## Volume per atom, bulk modulus and Debye temperature of crystals of four elements

Below are the volume per atom, bulk modulus and Debye temperature of 16 crystals of four elements. They come from MACE-MPA-0 calculations in MACE 0.3.16. Mean atomic masses are taken from the formula alone.

\begin{tabular}{lrrrr}
\hline
crystal & volume per atom (Å³) & bulk modulus (GPa) & mean atomic mass (u) & elastic Debye temperature (K) \\
\hline
Mg2ZnCdTe4 (R3m) & 33.85 & 36.61 & 92 & 178 \\
Si4Ge3Pb4C5 (Pm) & 18.36 & 63.28 & 76 & 235 \\
BaPbSO6 (F-43m) & 16.76 & 31.83 & 53 & 215 \\
BaZr2PbO6 (Pmm2) & 15.35 & 137.24 & 62 & 415 \\
ZrTaVSi6 (P2) & 14.52 & 187.75 & 55 & 599 \\
TaW2Si5Ge (Cm) & 14.06 & 244.29 & 85 & 547 \\
MgHf4ZnO10 (Amm2) & 13.66 & 133.69 & 60 & 390 \\
In4AsPO10 (P1) & 13.55 & 84.62 & 45 & 385 \\
Fe3Ni4Pd4Pt (Pmm2) & 13.30 & 187.69 & 85 & 393 \\
Lu3Y3Ta2O14 (C2) & 13.29 & 140.97 & 63 & 453 \\
Zn2SiSnN4 (Pc) & 12.27 & 153.16 & 42 & 528 \\
TaNb2VO8 (P2/m) & 12.15 & 154.32 & 45 & 458 \\
Mg2SiH2O5 (Imm2) & 12.04 & 68.87 & 16 & 508 \\
HfNbW2C4 (Pmm2) & 11.17 & 333.63 & 86 & 459 \\
La2YAl3O9 (P4/mmm) & 10.83 & 196.26 & 39 & 674 \\
B3AsPN (Cm) & 10.63 & 195.66 & 25 & 745 \\
\hline
\end{tabular}

- Crystals with a higher Debye temperature tend to have a higher bulk modulus.
- Compare Mg2SiH2O5 with Fe3Ni4Pd4Pt. The Debye temperature of Mg2SiH2O5 is higher, at 508 K against 393 K. But its bulk modulus is lower, at 68.87 GPa against 187.69 GPa.
- The 3 crystals that contain lead have a mean Debye temperature of 288 K. The others have a mean of 486 K.